# Summary of formation energy, density of states near the Fermi level, mean nearest-neighbour distance and density for crystals that contain gold

The table below lists the formation energy, density of states near the Fermi level, mean nearest-neighbour distance and density of 11 crystals that contain gold, as calculated with optB88-vdW in SIESTA 5.4.2.

| crystal | formation energy (eV/atom) | DOS within 0.2 eV of the Fermi level (states/eV per atom) | mean nearest-neighbour distance (Å) | density (g/cm³) |
|---|---|---|---|---|
| Cs2InAuBr6 (P4/mmm) | -1.571 | 0.104 | 2.95 | 5.18 |
| LuAuSn (half-Heusler) | -0.741 | 0.071 | 2.88 | 11.04 |
| LiMgAuSn (F-43m) | -0.399 | 0.193 | 2.91 | 7.60 |
| ZnAg2Au (Pmm2) | -0.095 | 0.266 | 2.83 | 11.84 |
| InAu2 (P6_3/mmc) | -0.083 | 0.302 | 2.85 | 14.12 |
| GaAuTeSe (R3m) | -0.058 | 0.716 | 2.58 | 7.50 |
| Ni3Au3Sn2 (Pmm2) | 0.105 | 0.625 | 2.68 | 12.61 |
| Ag2AuIr (Pmm2) | 0.264 | 0.681 | 2.81 | 14.92 |
| AuO2 (Fmmm) | 0.266 | 0.935 | 2.00 | 8.06 |
| CoAg2Au (Pmm2) | 0.278 | 1.020 | 2.80 | 12.10 |
| Ag2AuRu (Pmm2) | 0.336 | 0.774 | 2.75 | 12.72 |

As a rule, though not without exceptions, the crystals with the higher density of states near the Fermi level are also those with the higher formation energy. One exception is Cs2InAuBr6, compared with LuAuSn. Although the density of states near the Fermi level of Cs2InAuBr6 is higher (0.104 states/eV per atom against 0.071 states/eV per atom), its formation energy (-1.571 eV/atom) is lower than that of LuAuSn (-0.741 eV/atom).